Calculations with GFN1-xTB in tblite gave the band gap and mean nearest-neighbour distance of 6 crystals of space group R-3m that contain carbon shown in the table. Unlike the other columns, mean atomic mass does not come from the calculations but from the formula.

| crystal | band gap (eV) | mean atomic mass (u) | mean nearest-neighbour distance (Å) |
|---|---|---|---|
| Ge3SnC4 | 0.6 | 48.1 | 1.7933 |
| GeC | 1.3 | 42.3 | 1.7960 |
| C | 0.0 | 12.0 | 1.4189 |
| Ge2C3 | 0.0 | 36.3 | 1.7645 |
| Si2C3 | 0.0 | 18.4 | 1.7661 |
| Si5CN8 | 0.6 | 18.9 | 1.8181 |

Mean nearest-neighbour distance and band gap tend to rise together across the table. Si5CN8 and GeC do not follow this tendency. The mean nearest-neighbour distance of Si5CN8 is larger (1.8181 Å vs. 1.7960 Å), yet its band gap is smaller than that of GeC (0.6 eV vs. 1.3 eV). For Ge3SnC4 and GeC, mean nearest-neighbour distance is nearly the same, 1.7933 Å and 1.7960 Å. Band gap, at 0.6 eV and 1.3 eV, is clearly different.